The following table gathers 11 crystals with the cubic perovskite structure, together with their lattice parameter a and band gap as calculated at the vdW-DF-cx level in SIESTA 5.4.2. The mean atomic mass in the table is not a result of the calculations, since it follows directly from the chemical formula.

| crystal | a (Å) | mean atomic mass (u) | band gap (eV) |
|---|---|---|---|
| BaCuH3 | 3.89 | 40.8 | 0.0 |
| CsSnBr3 | 5.84 | 98.3 | 0.5 |
| CsSnCl3 | 5.58 | 71.6 | 0.9 |
| CsNbO3 | 4.11 | 54.8 | 1.3 |
| KBaH3 | 4.68 | 35.9 | 1.9 |
| CaTiO3 | 3.86 | 27.2 | 1.9 |
| KCdCl3 | 5.15 | 51.6 | 1.9 |
| BaLiH3 | 3.99 | 29.5 | 2.2 |
| HfPbO3 | 4.13 | 86.7 | 2.4 |
| KMgH3 | 4.04 | 13.3 | 2.6 |
| KMgF3 | 4.04 | 24.1 | 7.1 |

As a rule, though not without exceptions, the crystals whose lattice parameter a is larger are also those whose mean atomic mass is higher. Contrary to this tendency, KMgH3 has a larger lattice parameter a than BaCuH3 (4.04 Å against 3.89 Å), while its mean atomic mass is lower (13.3 u against 40.8 u). A mean lattice parameter a of 5.18 Å is found for the 3 crystals that contain caesium, against 4.22 Å for all the others. In lattice parameter a, CsNbO3 and KMgH3 hardly differ (4.11 Å against 4.04 Å). In mean atomic mass, however, they do: 54.8 u for CsNbO3, 13.3 u for KMgH3. As for the lattice parameter a, the two ends of the range are marked by CsSnBr3 with 5.84 Å and by CaTiO3 with 3.86 Å.